We calculate the density of states near the Fermi level and work function of 19 films with (010) faces with LDA in SIESTA, and the table below gives the results. A relaxation with r2SCAN provides the crystal structures for these calculations.

| crystal | crystal structure | film | DOS within 0.2 eV of the Fermi level (states/eV per atom) | work function (eV) |
|---|---|---|---|---|
| NiSi(010) | Pmmn | 9.8 Å | 0.360 | 4.917 |
| HfWO4(010) | Cmmm | 3.5 Å | 0.521 | 4.808 |
| TiTaSi4(010) | Amm2 | 5.3 Å | 0.640 | 4.590 |
| Zr2Hf3N5(010) | Immm | 6.8 Å | 0.385 | 2.365 |
| Zr3HfNbN5(010) | Imm2 | 4.5 Å | 0.461 | 2.427 |
| VW3(010) | Cmmm | 4.4 Å | 1.245 | 4.625 |
| AlWO4(010) | P2_1/c | 9.0 Å | 0.423 | 4.856 |
| Hf4CN(010) | Cmmm | 11.3 Å | 0.750 | 2.992 |
| CuAsS(010) | Pnma | 7.5 Å | 0.310 | 5.304 |
| ScZrGa2Ge2(010) | Amm2 | 9.7 Å | 0.464 | 4.069 |
| AlCuAg2(010) | Cm | 4.4 Å | 0.535 | 4.268 |
| PdPtSi2(010) | P2_1/m | 5.3 Å | 0.413 | 4.820 |
| CoPtSi2(010) | Pmc2_1 | 5.9 Å | 0.472 | 4.874 |
| IrRuO4(010) | Cmmm | 6.3 Å | 0.618 | 6.103 |
| Ni2SiGe(010) | Pmc2_1 | 11.3 Å | 0.487 | 4.418 |
| HfTiN2(010) | Pmmn | 8.7 Å | 0.415 | 2.570 |
| HfTi2CN2(010) | Imm2 | 6.5 Å | 0.358 | 3.224 |
| TiAl4Co(010) | Amm2 | 3.9 Å | 0.745 | 4.113 |
| TiNbB2(010) | Amm2 | 9.8 Å | 0.642 | 3.699 |

- Sorting by density of states near the Fermi level leaves the work function without a clear pattern.
- The 5 crystals that contain nitrogen have a mean work function of 2.716 eV, the others one of 4.676 eV.
- A close match in density of states near the Fermi level (0.413 states/eV per atom for PdPtSi2(010), 0.415 states/eV per atom for HfTiN2(010)) does not carry over to the work function, which is 4.820 eV for PdPtSi2(010) and 2.570 eV for HfTiN2(010).